Entries: 13 elemental crystals. Columns: density and volume per atom, as calculated with PBE in VASP 6.6.1.

| crystal | density (g/cm³) | volume per atom (Å³) |
|---|---|---|
| Na (Pm-3n) | 1.0 | 37.3 |
| Rb (P6/mmm) | 1.5 | 91.7 |
| S (C2/c) | 1.6 | 33.8 |
| Si (P6_222) | 2.6 | 18.1 |
| Al (P-6m2) | 2.7 | 16.6 |
| Br (C2/m) | 2.9 | 45.0 |
| Gd (Pm-3m) | 7.5 | 34.7 |
| Yb (fcc) | 8.2 | 35.1 |
| Co (I4/mmm) | 9.0 | 10.9 |
| Au (Fd-3m) | 11.2 | 29.3 |
| Pd (C2/m) | 11.6 | 15.2 |
| W (Pbcm) | 18.4 | 16.6 |
| Re (P6_3/mmc) | 21.0 | 14.8 |

Crystals with a larger volume per atom mostly have a lower density. Yb and Si run against this: Yb has the larger volume per atom (35.1 Å³ against 18.1 Å³), yet its density is higher, 8.2 g/cm³ against 2.6 g/cm³. The higher density of Yb comes entirely from heavier atoms (173.05 u on average, against 28.09 u for Si). Its volume per atom is larger, which works the other way but not by enough. Of all entries, Rb has the largest volume per atom at 91.7 Å³, while Co has the smallest at 10.9 Å³.